Calculated mean nearest-neighbour distance and surface energy of films with (001) faces that contain silicon

Below are 14 films with (001) faces that contain silicon, each with its mean nearest-neighbour distance and surface energy as calculated with PBE in CP2K.

| crystal | crystal structure | film | mean nearest-neighbour distance (Å) | surface energy (J/m²) |
|---|---|---|---|---|
| ZrSiO4(001) | I4_1/a | 8.0 Å | 1.75 | 0.9 |
| CoNiSi(001) | Pnma | 10.5 Å | 2.30 | 2.2 |
| CaSi(001) | Cmcm | 5.8 Å | 2.74 | 0.9 |
| TiIrSi2(001) | P2_1/m | 12.0 Å | 2.43 | 1.8 |
| TiSi2(001) | Fddd | 12.8 Å | 2.52 | 1.9 |
| NiSi(001) | Pnma | 5.5 Å | 2.25 | 1.8 |
| LaNiSi2(001) | Cmcm | 6.2 Å | 2.54 | 1.3 |
| BaSiN2(001) | Cmce | 11.3 Å | 1.98 | 1.3 |
| TiSi(001) | Pnma | 4.9 Å | 2.47 | 2.4 |
| CoSi(001) | P2_13 | 11.1 Å | 2.31 | 2.0 |
| TiSiGe(001) | C2/c | 4.3 Å | 2.53 | 1.5 |
| PtSi(001) | Pnma | 12.0 Å | 2.42 | 1.5 |
| ZrSi(001) | Cmcm | 17.0 Å | 2.58 | 1.8 |
| W2MoSi6(001) | C222 | 6.6 Å | 2.53 | 2.1 |

For LaNiSi2(001) and W2MoSi6(001), the surface energy differs clearly (1.3 J/m² and 2.1 J/m²), although the mean nearest-neighbour distance is nearly the same (2.54 Å and 2.53 Å). Sorting by mean nearest-neighbour distance leaves the surface energy without a recognizable pattern.